# Computed elastic constant C13, bulk modulus and formation energy for crystals of space group P3m1 that contain selenium

Calculated elastic constant C13, bulk modulus and formation energy for 10 crystals of space group P3m1 that contain selenium follow. Method: PET-MAD-S 1.6, program: UPET 0.3.1.

```
crystal      C13 (GPa)  bulk modulus (GPa)  formation energy (eV/atom)
Cu4TeSeS2        67.52                79.2                     −0.2069
Hg4TeSe2S        31.54                44.8                     −0.2169
Zn3Hg3Te5Se      28.93                43.6                     −0.3966
GaCuTeSe         26.58                54.3                     −0.3991
MgHg5Se3S3       36.24                50.3                     −0.4567
Zn5HgTe4Se2      28.38                48.1                     −0.5734
Mg2Cu4Se3S3      47.60                66.7                     −0.5951
Mg2Hg4Se3S3      34.85                50.2                     −0.6510
Zn6TeSe2S3       37.37                64.3                     −0.8575
MgCd7Se2S6       41.90                57.2                     −0.9110
```

Bulk modulus is highest for Cu4TeSeS2, at 79.2 GPa, and lowest for Zn3Hg3Te5Se, at 43.6 GPa. Crystals with a higher elastic constant C13 mostly have a higher bulk modulus as well. Hg4TeSe2S and GaCuTeSe break the pattern. Elastic constant C13: 31.54 GPa for Hg4TeSe2S, 26.58 GPa for GaCuTeSe. Bulk modulus: 44.8 GPa for Hg4TeSe2S, 54.3 GPa for GaCuTeSe, so the bulk modulus of Hg4TeSe2S is lower. Averaged over the 5 crystals that contain mercury, bulk modulus is 47.4 GPa. Over the remaining crystals it is 64.3 GPa.